Calculated elastic constant C33, minimum optical phonon frequency and elastic constant C13 for crystals that contain silver

For 11 crystals that contain silver, elastic constant C33, minimum optical phonon frequency and elastic constant C13 were calculated with PET-OMAD-S, using UPET. The results are collected below. Unlike the other values, the mean atomic mass comes directly from the formula.

```
crystal             C33 (GPa)  min. optical phonon at Γ (cm⁻¹)  C13 (GPa)  mean atomic mass (u)
Cu2AgPt (P4/mmm)          220                           -27.17     153.76                   108
Ag3AsS4 (I-42m)            72                            23.39      55.71                    66
AgGaS2 (I-42d)             80                            35.23      58.11                    60
CuAgHgPbS4 (I-4)           69                            35.96      54.38                    88
La2ZnAgSb4 (P-4m2)         77                            36.54      47.20                   117
La2AgPtGe2 (P-6m2)         69                            50.15      60.37                   121
SrZn2Ag2 (I4/mmm)          72                            53.75      57.36                    87
LiIn2AgS4 (I-4)            61                            56.13      40.37                    59
AlAg (R-3m)               182                            66.32      71.26                    67
TiAg2WO6 (R3)             207                            72.07     103.07                    54
AlCu2Ag2 (I4mm)           127                            97.73     117.00                    74
```

Elastic constant C33 and elastic constant C13 mostly change together, with higher elastic constants C33 going along with higher elastic constants C13. The trend does not always hold. La2ZnAgSb4 has a higher elastic constant C33 than La2AgPtGe2 (77 GPa against 69 GPa), yet its elastic constant C13 is lower: 47.20 GPa compared with 60.37 GPa. Cu2AgPt has the highest elastic constant C33 in the table (220 GPa), and LiIn2AgS4 has the lowest elastic constant C33 (61 GPa). The mean elastic constant C33 is 70 GPa among the 4 crystals that contain sulfur and 136 GPa among the others.

The table reports imaginary phonon frequencies as negative numbers. Where one appears, the structure is not stable in this form. Some of these crystals exist only on paper. Calculations like these cannot tell whether each of them can be made.